This table covers 15 crystals of space group P6_3/mmc that contain sulfur. Their band gap and density come from r2SCAN calculations run in VASP. No calculation enters the mean atomic mass, which the formula alone fixes.

```
crystal,band gap (eV),mean atomic mass (u),density (g/cm³)
HgS,0.0,116.33,7.40
TaPbS2,0.0,113.07,8.56
Cs3AgS,1.9,107.73,3.29
Cs3CuS,1.9,98.87,3.06
TaSnS2,0.0,90.94,7.20
Hf2SN2,1.2,83.41,9.83
Sn2CS,0.0,70.37,6.46
GaCuS2,0.8,49.35,4.26
KNbS2,1.0,49.03,4.00
Zr2SN2,0.9,48.50,5.52
CaS,3.2,36.07,2.12
KS,0.0,35.58,1.44
MgS2,1.4,29.48,2.40
NaS,1.7,27.52,2.10
LiS,1.4,19.50,1.99
```

The density ranges from 1.44 g/cm³ for KS to 9.83 g/cm³ for Hf2SN2. The density and the mean atomic mass mostly rise together across the table. Compare Sn2CS with Cs3AgS: the density is 6.46 g/cm³ against 3.29 g/cm³, while the mean atomic mass is 70.37 u against 107.73 u, so Sn2CS has the lower mean atomic mass despite the higher density. Heavier atoms would raise the density of Cs3AgS, but they take up more room: 54.443 Å³ per atom for Cs3AgS, 18.083 Å³ for Sn2CS. As density is mean atomic mass over volume per atom, the volume wins and Cs3AgS is less dense. Zr2SN2 is a further exception. Its density is higher than that of Cs3CuS (5.52 g/cm³ against 3.06 g/cm³), yet its mean atomic mass is lower than that of Cs3CuS (48.50 u against 98.87 u). Cs3CuS has heavier atoms than Zr2SN2 yet the lower density. The explanation is its volume per atom of 53.624 Å³, against 14.594 Å³. Density is mean atomic mass divided by volume per atom, so a larger volume can outweigh heavier atoms.